### Survey of Poisson's ratio, maximum zone-centre phonon frequency without LO shift and transverse speed of sound across crystals that contain tungsten

Calculations with PBEsol in the unnamed code give the Poisson's ratio, maximum zone-centre phonon frequency without LO shift and transverse speed of sound of 11 crystals that contain tungsten. The table collects the results. Whether all of these crystals can be made is not shown by such calculations. Some of them are purely theoretical.

```
crystal            Poisson's ratio  max. phonon at Γ, no LO shift (cm⁻¹)  transverse speed of sound (km/s)
TaW6 (Fmmm)                  0.298                                 218.3                             2.727
NbW4Mo (C2/m)                0.291                                 271.8                             2.976
NbAl2W5 (P-4m2)              0.264                                 347.8                             3.141
HfAl2W3C2 (P3m1)             0.245                                 694.1                             3.193
VWSiC (Pmm2)                 0.314                                 701.4                             3.299
TaAl5CuW (P4/mmm)            0.241                                 378.0                             3.486
TaAl6W (Cmmm)                0.226                                 398.9                             3.694
V3WSi2 (Fmm2)                0.282                                 521.7                             3.734
Hf2WC3 (I4/mmm)              0.221                                 698.1                             3.785
TaWCN (Pmm2)                 0.212                                 686.2                             4.199
TiW2CN2 (Cm)                 0.207                                 719.5                             4.611
```

On the whole, the transverse speed of sound is lower where the Poisson's ratio is higher. This is a tendency, not a law. VWSiC is an exception. Its Poisson's ratio is higher than that of NbW4Mo (0.314 against 0.291). Yet its transverse speed of sound, 3.299 km/s, is higher than that of NbW4Mo, 2.976 km/s. The same holds for V3WSi2 and HfAl2W3C2. The Poisson's ratio of V3WSi2 is 0.282, and that of HfAl2W3C2 is 0.245. Thus V3WSi2 has the higher Poisson's ratio. Its transverse speed of sound of 3.734 km/s is nevertheless higher than the 3.193 km/s of HfAl2W3C2. At the top of the range lies VWSiC, with a Poisson's ratio of 0.314. At the bottom lies TiW2CN2, with 0.207.